Here are elastic constant C12, Poisson's ratio and maximum zone-centre phonon frequency without LO shift for 19 crystals that contain lithium. Every value was calculated with PBE, using SIESTA 5.4.2.

<table>
<tr><th>crystal</th><th>C12 (GPa)</th><th>Poisson's ratio</th><th>max. phonon at Γ, no LO shift (cm⁻¹)</th></tr>
<tr><td>LiMgPtSn (F-43m)</td><td>75.5</td><td>0.2943</td><td>342.4</td></tr>
<tr><td>Li2HfN2 (P-3m1)</td><td>63.6</td><td>0.1561</td><td>627.0</td></tr>
<tr><td>LiMg2Pt (Heusler)</td><td>59.4</td><td>0.2845</td><td>381.1</td></tr>
<tr><td>Li2InCu (Heusler)</td><td>40.4</td><td>0.2961</td><td>397.8</td></tr>
<tr><td>Li6SeC (P-6m2)</td><td>38.2</td><td>0.2693</td><td>532.5</td></tr>
<tr><td>Li2Ag (R3m)</td><td>36.3</td><td>0.3490</td><td>353.7</td></tr>
<tr><td>Li3Hg (Fm-3m)</td><td>30.3</td><td>0.3054</td><td>391.0</td></tr>
<tr><td>Li2LaAl (Heusler)</td><td>25.8</td><td>0.2312</td><td>345.1</td></tr>
<tr><td>Li2LaIn (Heusler)</td><td>24.2</td><td>0.2150</td><td>329.4</td></tr>
<tr><td>Li3Pb (Fm-3m)</td><td>22.7</td><td>0.2219</td><td>356.5</td></tr>
<tr><td>Li2LaGa (Heusler)</td><td>22.0</td><td>0.2484</td><td>322.8</td></tr>
<tr><td>Li2La (P6/mmm)</td><td>16.3</td><td>0.2638</td><td>285.0</td></tr>
<tr><td>Li3AuI4 (I4/mmm)</td><td>15.1</td><td>0.2982</td><td>175.9</td></tr>
<tr><td>Li2MgSb (P4/mmm)</td><td>14.6</td><td>0.1684</td><td>361.0</td></tr>
<tr><td>CsLiS (P6_3/mmc)</td><td>12.8</td><td>0.2165</td><td>347.1</td></tr>
<tr><td>LiAgO (P4/mmm)</td><td>11.8</td><td>0.3061</td><td>536.4</td></tr>
<tr><td>Li5GaTeN2 (P4/mmm)</td><td>10.0</td><td>0.2458</td><td>770.4</td></tr>
<tr><td>BaLi5 (P6/mmm)</td><td>7.8</td><td>0.3058</td><td>325.0</td></tr>
<tr><td>LiHgO (P4/mmm)</td><td>7.1</td><td>0.2823</td><td>390.1</td></tr>
</table>

Comparing elastic constant C12 with maximum zone-centre phonon frequency without LO shift across the table, I don't see a clear pattern.